### Computed density, band gap and lattice parameter a across a set of crystals of space group R-3 that contain oxygen

This table reports the density, band gap and lattice parameter a of 12 crystals of space group R-3 that contain oxygen, calculated with vdW-DF-C09 using SIESTA. As for the mean atomic mass, it is fixed by the formula and does not depend on the calculations.

| crystal | mean atomic mass (u) | density (g/cm³) | band gap (eV) | a (Å) |
|---|---|---|---|---|
| VMnB2O6 | 22.35 | 4.2 | 0.00 | 4.641 |
| BaBiO3 | 78.86 | 7.8 | 0.00 | 6.251 |
| TiFeBi2O6 | 61.77 | 8.5 | 0.00 | 5.683 |
| BaSbO3 | 61.42 | 6.6 | 0.40 | 6.054 |
| Li2VSbO6 | 28.26 | 4.7 | 1.57 | 5.044 |
| Li2NbSbO6 | 32.45 | 5.0 | 2.44 | 5.190 |
| Li2TaSbO6 | 41.26 | 6.4 | 2.62 | 5.206 |
| Na2SnH6O6 | 17.78 | 3.2 | 3.14 | 5.901 |
| CaCdC2O6 | 27.25 | 3.9 | 3.59 | 4.999 |
| Ba2LaTaO6 | 69.05 | 7.2 | 3.61 | 6.137 |
| Y2ScAlO6 | 34.57 | 5.1 | 4.38 | 5.472 |
| LaScB2O6 | 30.15 | 4.3 | 4.74 | 4.982 |

In most cases, a larger lattice parameter a goes together with a higher mean atomic mass. One deviation concerns Na2SnH6O6 and Li2NbSbO6, where the lattice parameter a is larger for Na2SnH6O6 (5.901 Å, compared with 5.190 Å for Li2NbSbO6) but the mean atomic mass of Na2SnH6O6 (17.78 u) is lower than that of Li2NbSbO6 (32.45 u).